The table below lists the minimum direct gap and electron affinity of 6 films with (010) faces that contain oxygen. All values were calculated with BLYP using SIESTA 5.4.2. All calculations were performed on structures that had been relaxed with r2SCAN beforehand.

```
crystal      crystal structure    film  minimum direct gap (eV)  electron affinity (eV)
Au2O3(010)                Fdd2   6.4 Å                     0.22                   6.154
In2O3(010)                Pbcn   8.3 Å                     0.38                   5.616
TiO2(010)                 Pbca   9.2 Å                     2.57                   5.024
Ta2O5(010)                Cmmm  13.0 Å                     1.97                   4.227
NaNO2(010)                Imm2  13.5 Å                     1.99                   3.974
TaInO4(010)               P2/c  11.6 Å                     3.20                   3.577
```

Crystals with a larger minimum direct gap tend to have a smaller electron affinity. The tendency does not hold for TiO2(010) and Ta2O5(010). Here TiO2(010) has the larger minimum direct gap (2.57 eV, against 1.97 eV for Ta2O5(010)), but its electron affinity, 5.024 eV, is larger than the 4.227 eV found for Ta2O5(010). The minimum direct gap ranges from 0.22 eV for Au2O3(010) to 3.20 eV for TaInO4(010).